The densities of states near the Fermi level of 8 crystals that contain lithium are shown below. They were computed with GPAW at the SCAN level. The geometries come from an earlier relaxation with PBEsol. The column for mean atomic mass is taken from the formula of each crystal. It is not a calculated result.

| crystal | structure | mean atomic mass (u) | DOS within 0.2 eV of the Fermi level (states/eV per atom) |
|---|---|---|---|
| LiCoTe2 | R-3m | 80.27 | 0.2 |
| Li6PtPb2 | P-62m | 72.35 | 0.2 |
| Li2Pt | P6_3/mmc | 69.65 | 0.1 |
| Li2AuP | P6_3/mmc | 60.46 | 0.1 |
| BaLi2Ga2 | I4/mmm | 58.13 | 0.4 |
| LiGa3 | Cu3Au type | 54.03 | 0.3 |
| RbLi4La | P6/mmm | 42.02 | 0.8 |
| Li2CuO2 | Immm | 21.88 | 0.6 |

The table shows a tendency. The higher the density of states near the Fermi level, the lower the mean atomic mass, in most cases. LiCoTe2 and Li2Pt are an exception. LiCoTe2 has the higher density of states near the Fermi level (0.2 states/eV per atom against 0.1 states/eV per atom). Yet its mean atomic mass is higher, at 80.27 u against 69.65 u. Li6PtPb2 and Li2AuP likewise depart from the pattern. Although Li6PtPb2 has a higher density of states near the Fermi level (0.2 states/eV per atom versus 0.1 states/eV per atom), its mean atomic mass is higher (72.35 u versus 60.46 u).